**A table of crystals of four elements and their maximum zone-centre phonon frequency without LO shift and formation energy**

The table below lists the maximum zone-centre phonon frequency without LO shift and formation energy of 9 crystals of four elements. All values were calculated with PBE in the unnamed code.

```json
[
  {"crystal": "Na4Zn2CS2", "structure": "P4/mmm", "max. phonon at Γ, no LO shift (cm⁻¹)": 339.08, "formation energy (eV/atom)": -0.028},
  {"crystal": "AlIn2As2N", "structure": "Imm2", "max. phonon at Γ, no LO shift (cm⁻¹)": 407.62, "formation energy (eV/atom)": -0.133},
  {"crystal": "HgSnPb4Te6", "structure": "P-3m1", "max. phonon at Γ, no LO shift (cm⁻¹)": 121.45, "formation energy (eV/atom)": -0.311},
  {"crystal": "Ti3CoPd2Ge3", "structure": "Amm2", "max. phonon at Γ, no LO shift (cm⁻¹)": 275.83, "formation energy (eV/atom)": -0.644},
  {"crystal": "Sc3AlGaN5", "structure": "Imm2", "max. phonon at Γ, no LO shift (cm⁻¹)": 664.43, "formation energy (eV/atom)": -1.315},
  {"crystal": "KZr2BiO6", "structure": "C2/m", "max. phonon at Γ, no LO shift (cm⁻¹)": 735.46, "formation energy (eV/atom)": -2.504},
  {"crystal": "Sc2GaInO6", "structure": "Cm", "max. phonon at Γ, no LO shift (cm⁻¹)": 670.49, "formation energy (eV/atom)": -2.509},
  {"crystal": "SrHf2SnO6", "structure": "Pmm2", "max. phonon at Γ, no LO shift (cm⁻¹)": 727.14, "formation energy (eV/atom)": -2.879},
  {"crystal": "Ba3MgNb2O9", "structure": "P-3m1", "max. phonon at Γ, no LO shift (cm⁻¹)": 754.41, "formation energy (eV/atom)": -2.927}
]
```

The maximum zone-centre phonon frequency without LO shift and the formation energy tend to move in opposite directions: where the maximum zone-centre phonon frequency without LO shift is higher, the formation energy is mostly lower. The trend is not followed by Na4Zn2CS2 and HgSnPb4Te6. The maximum zone-centre phonon frequency without LO shift of Na4Zn2CS2 is higher (339.08 cm⁻¹, against 121.45 cm⁻¹ for HgSnPb4Te6), while the formation energy of Na4Zn2CS2, at −0.028 eV/atom, is higher than the −0.311 eV/atom of HgSnPb4Te6. The highest formation energy belongs to Na4Zn2CS2 (−0.028 eV/atom), and the lowest to Ba3MgNb2O9 (−2.927 eV/atom). We can split the table into two groups: 4 crystals that contain oxygen, with a mean formation energy of −2.705 eV/atom, and the rest, with a mean of −0.486 eV/atom.